### Antimony-doped crystals: gap between filled and empty levels, maximum atomic spin moment and substitution energy

Calculations with PBEsol in SIESTA gave the gap between filled and empty levels, maximum atomic spin moment and substitution energy of the 7 antimony-doped crystals in this table.

```json
[
  {"crystal": "SiO2", "crystal structure": "C2/c", "defect": "Sb-doped, cell of 24 atoms", "gap between filled and empty levels (eV)": 0.440, "max. spin moment of an atom (μB)": 0.347, "substitution energy (eV)": 6.6},
  {"crystal": "Si3GeO8", "crystal structure": "P-4", "defect": "Sb-doped, cell of 24 atoms", "gap between filled and empty levels (eV)": 0.373, "max. spin moment of an atom (μB)": 0.282, "substitution energy (eV)": 6.7},
  {"crystal": "Hf2SiSnO8", "crystal structure": "I-4m2", "defect": "Sb-doped, cell of 48 atoms", "gap between filled and empty levels (eV)": 0.282, "max. spin moment of an atom (μB)": 0.260, "substitution energy (eV)": 2.1},
  {"crystal": "CsMo3S3", "crystal structure": "P6_3/m", "defect": "Sb-doped, cell of 28 atoms", "gap between filled and empty levels (eV)": 0.095, "max. spin moment of an atom (μB)": 0.188, "substitution energy (eV)": 3.8},
  {"crystal": "HfSi2SnO8", "crystal structure": "I-4m2", "defect": "Sb-doped, cell of 36 atoms", "gap between filled and empty levels (eV)": 0.086, "max. spin moment of an atom (μB)": 0.291, "substitution energy (eV)": 7.0},
  {"crystal": "KMgF3", "crystal structure": "cubic perovskite", "defect": "Sb-doped, cell of 40 atoms", "gap between filled and empty levels (eV)": 0.000, "max. spin moment of an atom (μB)": 0.507, "substitution energy (eV)": 9.1},
  {"crystal": "ZrHfGe2O8", "crystal structure": "I-4", "defect": "Sb-doped, cell of 24 atoms", "gap between filled and empty levels (eV)": 0.000, "max. spin moment of an atom (μB)": 0.260, "substitution energy (eV)": 2.8}
]
```

Where the substitution energy is higher, the maximum atomic spin moment tends to be larger as well. The tendency does not hold for Sb-doped CsMo3S3 against Sb-doped Hf2SiSnO8. With a substitution energy of 3.8 eV against 2.1 eV, Sb-doped CsMo3S3 still has a maximum atomic spin moment of 0.188 μB, which is smaller than the 0.260 μB of Sb-doped Hf2SiSnO8. The largest maximum atomic spin moment belongs to Sb-doped KMgF3, at 0.507 μB, and the smallest maximum atomic spin moment to Sb-doped CsMo3S3, at 0.188 μB.